Crystals of space group I4/mmm: elastic constant C33, Young's modulus and bulk modulus

The table lists the elastic constant C33, Young's modulus and bulk modulus of 15 crystals of space group I4/mmm, calculated with r2SCAN in the unnamed plane-wave code.

```
crystal,C33 (GPa),Young's modulus (GPa),bulk modulus (GPa)
Ca2Sb,98,69.9,37.7
La2Sb,111,80.8,54.3
La3TeS2,177,89.9,71.4
AlCu2,213,133.3,147.0
NbAl5Pt2,240,183.8,146.8
ThAl8Pd4,246,193.9,135.8
Al4Co2CuRu,251,280.1,186.9
TaNb6,257,87.8,178.5
Ni8W,321,259.2,244.7
Pd3Mo,322,250.9,231.2
ZrPt8,335,230.1,253.5
CuPt8,336,216.0,261.1
Ta2CuRu,339,162.5,229.3
Sc2InN3,341,335.8,202.5
Ti2NbCN2,649,499.3,298.1
```

Crystals with a higher elastic constant C33 tend to have a higher bulk modulus, although not without exception. One deviation concerns Sc2InN3 and Ni8W: with 341 GPa against 321 GPa, Sc2InN3 has the higher elastic constant C33, yet its bulk modulus, 202.5 GPa, is lower than the 244.7 GPa of Ni8W.

The same deviation occurs for ThAl8Pd4 relative to AlCu2. The higher elastic constant C33 belongs to ThAl8Pd4 (246 GPa vs. 213 GPa), but its bulk modulus is lower (135.8 GPa vs. 147.0 GPa). A mean elastic constant C33 of 382 GPa is found for the 3 crystals that contain niobium, and one of 258 GPa for the rest. The highest elastic constant C33 in the table is found for Ti2NbCN2, with 649 GPa. The lowest elastic constant C33 is that of Ca2Sb, with 98 GPa.